## Films with (11-20) faces, with calculated density of states near the Fermi level and work function

This table holds calculated density of states near the Fermi level and work function for 10 films with (11-20) faces. The method was PBEsol, and the program CP2K. The structures used were those relaxed previously with PBE, a separate method.

```
crystal          crystal structure   film  DOS within 0.2 eV of the Fermi level (states/eV per atom)  work function (eV)
WMoN2(11-20)                  P3m1  7.3 Å                                                        0.5                4.38
TaWN2(11-20)                 P-6m2  7.3 Å                                                        0.4                4.61
TiWC(11-20)                   P3m1  6.0 Å                                                        0.9                3.74
Li2ZnSi3(11-20)               P3m1  6.1 Å                                                        0.4                4.56
NbN(11-20)                 WC type  4.4 Å                                                        0.8                3.90
HfAl(11-20)                WC type  9.2 Å                                                        0.7                3.26
HfVWC3(11-20)                 P3m1  4.7 Å                                                        0.5                4.21
CuAuSn2(11-20)               P-3m1  4.3 Å                                                        0.6                4.48
VWCN(11-20)                    R3m  4.6 Å                                                        0.6                4.74
ZrHfN2(11-20)                P-6m2  4.8 Å                                                        0.7                3.66
```

The data indicate that a lower density of states near the Fermi level is usually found alongside a larger work function. TiWC(11-20) and HfAl(11-20) do not follow the tendency. The work function is 3.74 eV for TiWC(11-20) and 3.26 eV for HfAl(11-20), so larger for TiWC(11-20), while the density of states near the Fermi level of TiWC(11-20) (0.9 states/eV per atom) is higher than that of HfAl(11-20) (0.7 states/eV per atom). For the 3 entries that contain hafnium, the mean work function comes to 3.71 eV. The rest of the table averages 4.34 eV. The largest work function in the table is that of VWCN(11-20), at 4.74 eV, and the smallest is that of HfAl(11-20), at 3.26 eV.